## Calculated change in volume per atom, distance to the site's neighbours and maximum gap near the Fermi level for point defects in crystals that contain aluminium

This table contains calculated values of change in volume per atom, distance to the site's neighbours and maximum gap near the Fermi level for 9 point defects in crystals that contain aluminium. The calculations used PBE and were carried out in VASP.

| crystal | crystal structure | defect | change in volume (%) | mean distance to neighbours (Å) | max. gap near the Fermi level (eV) |
|---|---|---|---|---|---|
| ScAl3O6 | R3 | Zr-doped, cell of 40 atoms | 0.904 | 2.17 | 5.0 |
| Al5GaN6 | Cm | 5.56% O | 1.306 | 1.98 | 3.3 |
| Al3GaO6 | R3 | 16.7% Sn | 7.767 | 2.23 | 2.5 |
| Sc2Al2InN5 | R3m | 20% O | 0.401 | 2.25 | 1.5 |
| ScAlN2 | P3m1 | 25% Cd | 0.677 | 2.37 | 1.4 |
| GaAlN2 | P-4m2 | 6.25% Si | 5.251 | 2.28 | 0.7 |
| Al2GaInP4 | Pm | 12.5% Ge | 1.726 | 2.49 | 0.6 |
| AlIn5P6 | Pm | Hg-doped, cell of 24 atoms | -0.236 | 2.56 | 0.6 |
| AlGa2As3 | Pm | Te-doped, cell of 24 atoms | 3.717 | 2.72 | 0.5 |

Maximum gap near the Fermi level ranges from 0.5 eV for Te-doped AlGa2As3 to 5.0 eV for Zr-doped ScAl3O6. A larger distance to the site's neighbours is mostly accompanied by a smaller maximum gap near the Fermi level.

Compare Zr-doped ScAl3O6 (distance to the site's neighbours 2.17 Å, maximum gap near the Fermi level 5.0 eV) with Al5GaN6 with 5.56% O (distance to the site's neighbours 1.98 Å, maximum gap near the Fermi level 3.3 eV). Here the crystal with the larger distance to the site's neighbours has the larger maximum gap near the Fermi level. The 3 crystals that contain indium have a mean maximum gap near the Fermi level of 0.9 eV. The others have a mean of 2.2 eV.